Table of Debye temperature, mean nearest-neighbour distance, shear modulus and elastic constant C13: crystals that contain iridium

The table lists the Debye temperature, mean nearest-neighbour distance, shear modulus and elastic constant C13 of 8 crystals that contain iridium, calculated with PET-OMat-S in UPET.

| crystal | elastic Debye temperature (K) | mean nearest-neighbour distance (Å) | shear modulus (GPa) | C13 (GPa) |
|---|---|---|---|---|
| IrPb (NiAs type) | 193.2 | 2.81 | 39.6 | 111 |
| Co2AgIr (P4/mmm) | 324.7 | 2.66 | 68.7 | 153 |
| Co5Ag6Ir (P3m1) | 276.5 | 2.62 | 43.7 | 81 |
| Cu2RhIr (P3m1) | 368.4 | 2.61 | 90.7 | 116 |
| TiAl5Ir (P4/mmm) | 449.1 | 2.60 | 64.2 | 82 |
| Al5Rh4Ir (P4/m) | 449.8 | 2.60 | 94.3 | 146 |
| Cu7Ir (P4/mmm) | 318.1 | 2.56 | 51.8 | 147 |
| NaIrS2 (P-3m1) | 304.8 | 2.54 | 37.1 | 36 |

The Debye temperature and the shear modulus mostly rise together across the table. TiAl5Ir and Co2AgIr run against this tendency: TiAl5Ir has the higher Debye temperature (449.1 K against 324.7 K), yet its shear modulus is lower, 64.2 GPa against 68.7 GPa.

At 94.3 GPa, the shear modulus of Al5Rh4Ir is the highest in the set, and at 37.1 GPa, that of NaIrS2 is the lowest. For TiAl5Ir, the Debye temperature is 449.1 K and the shear modulus 64.2 GPa. For Al5Rh4Ir, these are 449.8 K and 94.3 GPa, close in the first but not in the second.